## Table of electron affinity and band gap for sheets that contain aluminium

Here are 15 sheets that contain aluminium. The columns show electron affinity and band gap. These are calculated values. The method is HSE06, and the program is VASP. These calculations used fixed structures. They had been relaxed earlier with PBEsol.

| crystal | electron affinity (eV) | band gap (eV) |
|---|---|---|
| AlBSb2 | 3.824 | 1.33 |
| Al2PN | 3.252 | 1.84 |
| Al4P3N | 3.584 | 2.15 |
| AlBAs2 | 3.280 | 2.20 |
| AlBP2 | 3.320 | 2.35 |
| Al4PN3 | 2.809 | 2.61 |
| AlP | 2.619 | 3.23 |
| AlPS4 | 3.667 | 3.23 |
| CrAlBr6 | 4.327 | 3.33 |
| AlN | 2.087 | 4.04 |
| Al3BN4 | 2.057 | 4.09 |
| AlBN2 | 1.668 | 4.52 |
| AlB2N3 | 1.388 | 4.84 |
| AlB3N4 | 1.291 | 5.10 |
| AlClO | 1.409 | 7.48 |

CrAlBr6 has the largest electron affinity in the table, at 4.327 eV. AlB3N4 has the smallest, at 1.291 eV. The electron affinity tends to go against the band gap. Crystals whose band gap is larger mostly have an electron affinity that is smaller. Not every pair fits. CrAlBr6 has the larger band gap, 3.33 eV compared with 1.84 eV for Al2PN. Its electron affinity, 4.327 eV, is larger than the 3.252 eV of Al2PN.